Calculations with CHGNet 0.3.0+D3(BJ) in the chgnet package supplied the maximum zone-centre phonon frequency without LO shift and volume per atom shown below for 11 crystals that contain cadmium. Mean atomic masses are derived from the formulae, not from the calculations.

\begin{tabular}{lrrr}
\hline
crystal & max. phonon at Γ, no LO shift (cm⁻¹) & mean atomic mass (u) & volume per atom (Å³) \\
\hline
Cd2SnO4 (Pbam) & 545.14 & 58.2 & 12.964 \\
Mg2CdN2 (P-3m1) & 450.52 & 37.8 & 12.474 \\
CdSnO2 (P4mm) & 342.52 & 65.8 & 15.819 \\
CdHgS2 (P-4m2) & 319.12 & 94.3 & 25.623 \\
CdZnS2 (P3m1) & 291.68 & 60.5 & 22.146 \\
CdS (wurtzite) & 287.84 & 72.2 & 25.305 \\
Cd2SeS (P3m1) & 257.51 & 84.0 & 26.947 \\
Cd2SeS (P-4m2) & 222.86 & 84.0 & 26.894 \\
ZnCdSe2 (P3m1) & 190.97 & 83.9 & 25.464 \\
Cd2TeSe (P-4m2) & 130.86 & 107.8 & 31.597 \\
CdTe (zinc blende) & 115.11 & 120.0 & 34.664 \\
\hline
\end{tabular}

The maximum zone-centre phonon frequency without LO shift ranges from 115.11 cm⁻¹ for CdTe to 545.14 cm⁻¹ for Cd2SnO4. The volume per atom and the maximum zone-centre phonon frequency without LO shift broadly move in opposite directions: where the former is larger, the latter is usually lower. One exception is CdHgS2: its volume per atom of 25.623 Å³ is larger than the 25.305 Å³ of CdS, but its maximum zone-centre phonon frequency without LO shift, 319.12 cm⁻¹, is higher than that of CdS, 287.84 cm⁻¹. A further exception is found in Cd2SeS (P3m1) and ZnCdSe2. Although the volume per atom of Cd2SeS (P3m1) is larger, at 26.947 Å³ compared with 25.464 Å³, its maximum zone-centre phonon frequency without LO shift (257.51 cm⁻¹) is higher than that of ZnCdSe2 (190.97 cm⁻¹). Crystals that contain selenium, 4 in number, show a mean maximum zone-centre phonon frequency without LO shift of 200.55 cm⁻¹, compared with 335.99 cm⁻¹ for the rest.